Crystals of three elements: densities of states at the Fermi level

Below are the densities of states at the Fermi level of 6 crystals of three elements. They were calculated with LDA. The program was FLEUR MaX-R8.1. The crystal structures had been relaxed beforehand with a different method, rev-vdW-DF2. Mean atomic mass comes directly from the formula. The calculations do not produce it.

```
crystal  structure  mean atomic mass (u)  DOS at the Fermi level (states/eV per atom)
CuSbH4        Cmmm                    32                                          0.2
CdGeS2      I4/mcm                    62                                          0.4
VTeSe        P-3m1                    86                                          0.8
CuBiH4        Cmmm                    46                                          0.2
CdGeSe2     I4/mcm                    86                                          0.4
ZnCdO2      P4/mmm                    52                                          0.1
```

As a rule, a higher mean atomic mass goes with a higher density of states at the Fermi level in this table. ZnCdO2 and CuSbH4 form an exception. ZnCdO2 has the higher mean atomic mass of the two, with 52 u against 32 u. Its density of states at the Fermi level, however, is lower, with 0.1 states/eV per atom against 0.2 states/eV per atom. VTeSe has the highest density of states at the Fermi level in the table, at 0.8 states/eV per atom. ZnCdO2 has the lowest, at 0.1 states/eV per atom.